## Computed maximum atomic spin moment and maximum gap near the Fermi level of point defects in crystals that contain scandium

Here we list maximum atomic spin moment and maximum gap near the Fermi level for 13 point defects in crystals that contain scandium. The calculations used PBE and were run in GPAW 26.7.0. The structures used here come from an earlier relaxation with PBEsol.

| crystal | crystal structure | defect | max. spin moment of an atom (μB) | max. gap near the Fermi level (eV) |
|---|---|---|---|---|
| Sc2SO2 | P6_3/mmc | 25% Ti | 0.699 | 1.30 |
| ScGaBi2O6 | R3 | Pb-doped, cell of 40 atoms | 0.177 | 2.58 |
| LuSc2F9 | Cmmm | F vacancy (site 3 of 4), cell of 23 atoms | 0.183 | 4.62 |
| Sc3InO6 | R3 | Pb-doped, cell of 40 atoms | 0.214 | 1.99 |
| ScTeCl | – | 14.3% Si, sheet | 0.209 | 0.66 |
| ScBO3 | R-3c | 25% Sn | 0.275 | 2.32 |
| ScInCS | P3m1 | C vacancy, cell of 35 atoms | 0.003 | 0.51 |
| ScAl3O6 | R3 | Al vacancy (site 2 of 3), cell of 39 atoms | 0.238 | 4.80 |
| MgSc2O4 | spinel | Mg vacancy, cell of 27 atoms | 0.235 | 3.59 |
| ScGa2InO6 | R3 | 16.7% N | 0.281 | 1.59 |
| ScAl7N8 | Cm | 14.3% Hg | 0.103 | 2.02 |
| ScAlGa2N4 | P-42m | Pb-doped, cell of 32 atoms | 0.120 | 1.44 |
| ScGaO3 | C2/m | 16.7% N | 0.283 | 2.07 |

The maximum gap near the Fermi level is largest for the Al vacancy in ScAl3O6 and smallest for the C vacancy in ScInCS. The values are 4.80 eV and 0.51 eV. In this table, the maximum gap near the Fermi level says little about the maximum atomic spin moment. Of the crystals listed, 3 contain indium. On average their maximum gap near the Fermi level is 1.36 eV. The other crystals average 2.54 eV.